**Calculated density, volume per atom and elastic constant C11 of crystals that contain lithium**

This table lists the density, volume per atom and elastic constant C11 of 6 crystals that contain lithium, calculated with RPBE in SIESTA 5.4.2. The mean atomic mass isn't a calculated result. It follows directly from the formula.

| crystal | structure | density (g/cm³) | volume per atom (Å³) | C11 (GPa) | mean atomic mass (u) |
|---|---|---|---|---|---|
| LiLa2Rh2 | P4/mbm | 6.8 | 23.930 | 68.41 | 98 |
| Ba6NaLiN2 | P-6m2 | 3.5 | 41.525 | 24.71 | 88 |
| NaLiHg | P-6m2 | 5.4 | 23.513 | 41.33 | 77 |
| Cs2LiLaCl6 | Fm-3m | 3.1 | 33.526 | 26.86 | 62 |
| CaLiZn2 | F-43m | 3.9 | 18.955 | 64.66 | 44 |
| Li3GaIn | R3m | 3.8 | 18.130 | 81.05 | 41 |

There is a general tendency here: the volume per atom is mostly smaller where the elastic constant C11 is higher. LiLa2Rh2 doesn't follow this tendency: its elastic constant C11 is higher than that of NaLiHg (68.41 GPa against 41.33 GPa), yet its volume per atom is larger (23.930 Å³ against 23.513 Å³). At 81.05 GPa, the elastic constant C11 of Li3GaIn is the highest elastic constant C11 here. The lowest elastic constant C11 is that of Ba6NaLiN2, at 24.71 GPa.